We take 9 crystals of two elements and compare their volume per atom and density, calculated with LDA using VASP 6.6.1. Unlike the other columns, the mean atomic mass is fixed by the formula rather than calculated. LDA usually gives volumes slightly smaller than measured, so densities come out slightly too high.

| crystal | structure | volume per atom (Å³) | mean atomic mass (u) | density (g/cm³) |
|---|---|---|---|---|
| HgSb | Pbca | 28.0 | 161.2 | 9.564 |
| FeSi | NiAs type | 10.8 | 42.0 | 6.471 |
| Mo6C5 | C2/m | 10.9 | 57.8 | 8.795 |
| Ni2Pt | Cmmm | 11.8 | 104.2 | 14.715 |
| Ta2N | P-31m | 12.9 | 125.3 | 16.093 |
| BiAs6 | C2/m | 21.1 | 94.1 | 7.394 |
| NiS | NiAs type | 12.5 | 45.4 | 6.050 |
| Ge3N4 | Fd-3m | 9.8 | 39.1 | 6.658 |
| TiH | P4_2/mmc | 9.4 | 24.4 | 4.307 |

The highest density belongs to Ta2N, at 16.093 g/cm³, and the lowest density to TiH, at 4.307 g/cm³. Sort by density and the mean atomic mass mostly climbs along, though a few crystals step out of line. Ge3N4 breaks this: its density is higher than that of NiS, 6.658 g/cm³ against 6.050 g/cm³, yet its mean atomic mass is lower, 39.1 u against 45.4 u. The volume per atom decides it here. For NiS it is 12.5 Å³, for Ge3N4 only 9.8 Å³. Since density is the mean atomic mass divided by that volume, NiS ends up less dense even though its atoms are heavier.